### Crystals of three elements: band gap and effective electron mass

WC calculations in GPAW 26.7.0 give the band gap and effective electron mass of the 6 crystals of three elements listed here. The structures were relaxed beforehand with PBE. The mean atomic mass follows directly from each formula.

| crystal | structure | band gap (eV) | mean atomic mass (u) | electron mass (mₑ) |
|---|---|---|---|---|
| KBiTe2 | R-3m | 1.001 | 125.8 | 0.1 |
| Sc2InN3 | Immm | 1.100 | 41.1 | 0.4 |
| CsCu3S2 | P-3m1 | 1.702 | 64.6 | 0.5 |
| CaZn3S4 | Amm2 | 1.838 | 45.6 | 0.2 |
| KNbO3 | R3m | 2.409 | 36.0 | 0.9 |
| NbAlO4 | Cmc2_1 | 3.119 | 30.6 | 2.5 |

At 2.5 mₑ, the effective electron mass of NbAlO4 is the largest in the table. At 0.1 mₑ, that of KBiTe2 is the smallest. Mean atomic mass and effective electron mass tend to move in opposite directions, a higher mean atomic mass mostly paired with a smaller effective electron mass. Exceptions exist. For CsCu3S2, the mean atomic mass is 64.6 u and the effective electron mass 0.5 mₑ, for Sc2InN3 they are 41.1 u and 0.4 mₑ, so the mean atomic mass of CsCu3S2 is higher while its effective electron mass is larger.